# Quasiparticle mass enhancement, maximum lasting d-shell moment and Sommerfeld coefficient across crystals of four elements

The numbers below are calculated, not measured: quasiparticle mass enhancement, maximum lasting d-shell moment and Sommerfeld coefficient for 16 crystals of four elements, obtained with PBEsol+DMFT in w2dynamics. The crystal structures were relaxed beforehand with r2SCAN, not with the method used for these values. DMFT describes the paramagnet at 600 K.

| crystal | structure | mass enhancement | max. lasting moment of a d shell (μB) | Sommerfeld coefficient γ (mJ/(K²·mol of atoms)) |
|---|---|---|---|---|
| NiAuSnSb | P3m1 | 1.107 | 0.054 | 1.08 |
| NbWSiC | Pmm2 | 1.033 | 0.055 | 1.11 |
| ZrTiWSi6 | P2 | 1.041 | 0.062 | 0.62 |
| ZrNbCN | R3m | 1.058 | 0.077 | 0.87 |
| Co3NiSi3Ge | R3 | 1.228 | 0.080 | 1.13 |
| TaNb2CN2 | Amm2 | 1.061 | 0.087 | 1.23 |
| ZrHfTiN3 | P3m1 | 1.104 | 0.114 | 0.94 |
| Ti2WMoSi4 | Pmm2 | 1.108 | 0.116 | 1.22 |
| TiWSiC | R3m | 1.066 | 0.117 | 1.92 |
| Ti3Ta3SiGe2 | P-62m | 1.113 | 0.139 | 1.44 |
| ZrTa2MoSi2 | Fmm2 | 1.050 | 0.148 | 1.27 |
| HfTaNbRu3 | P4mm | 1.153 | 0.172 | 2.45 |
| Ti2Co3PtIr2 | C2/m | 1.539 | 0.433 | 3.35 |
| CoCuAgSn | Pmmm | 1.684 | 0.461 | 2.53 |
| Mg2Ti3GaO8 | R-3m | 2.036 | 0.519 | 3.27 |
| Ta2CrRuN2 | P4mm | 1.752 | 1.071 | 3.87 |

In this set, Mg2Ti3GaO8 has the largest quasiparticle mass enhancement, 2.036, and NbWSiC the smallest, 1.033. As a rough rule, crystals with a larger quasiparticle mass enhancement here also tend to have a larger Sommerfeld coefficient, though not in every case.

For NiAuSnSb and ZrTa2MoSi2, the quasiparticle mass enhancement is 1.107 and 1.050, and the Sommerfeld coefficient is 1.08 mJ/(K²·mol of atoms) and 1.27 mJ/(K²·mol of atoms). Here the crystal with the larger quasiparticle mass enhancement has the smaller Sommerfeld coefficient, against the tendency. A further case is Co3NiSi3Ge against TiWSiC. With 1.228 against 1.066, Co3NiSi3Ge has the larger quasiparticle mass enhancement, but its Sommerfeld coefficient is smaller: 1.13 mJ/(K²·mol of atoms) against 1.92 mJ/(K²·mol of atoms). Splitting the table helps here: 7 crystals contain silicon, with a mean quasiparticle mass enhancement of 1.091, while the others average 1.388.